For 12 crystals that contain bismuth, the minimum direct gap and formation energy were calculated with PBEsol in VASP. The values are given below. Unlike the other columns, the mean atomic mass is fixed by the formula.

```
crystal,structure,mean atomic mass (u),minimum direct gap (eV),formation energy (eV/atom)
AgBiTe2,R3m,143.01,0.7,0.0400
Bi2Se2O,P4/nmm,118.38,0.7,-0.6814
KPb2BiO6,I-42m,75.85,1.0,-1.0725
AgBiSe2,P3m1,118.70,1.0,-0.0880
KCaBi,P4/nmm,96.05,1.1,-0.7095
BaLaBiH8,C2,44.84,1.4,-0.1485
KBiO2,R-3m,70.02,1.7,-1.3692
AlBiO3,Imma,56.79,1.7,-2.1966
Cs2TlBiCl6,Fm-3m,89.19,1.8,-1.4638
AlBiO4,I-4,49.99,2.0,-1.5219
AlBiO3,P4mm,56.79,2.4,-2.1987
La2ScBiO6,R3,62.77,3.2,-2.9577
```

Where the formation energy is higher, the minimum direct gap is mostly smaller. Against the tendency, the minimum direct gap of BaLaBiH8 is larger than that of KPb2BiO6 (1.4 eV against 1.0 eV), although BaLaBiH8 has the higher formation energy (-0.1485 eV/atom against -1.0725 eV/atom). Averaged over the 7 crystals that contain oxygen, the formation energy is -1.7140 eV/atom. Over the remaining crystals it is -0.4740 eV/atom. The formation energy ranges from -2.9577 eV/atom for La2ScBiO6 to 0.0400 eV/atom for AgBiTe2. It is not shown by these calculations that all of the crystals can be made. Some exist only on paper.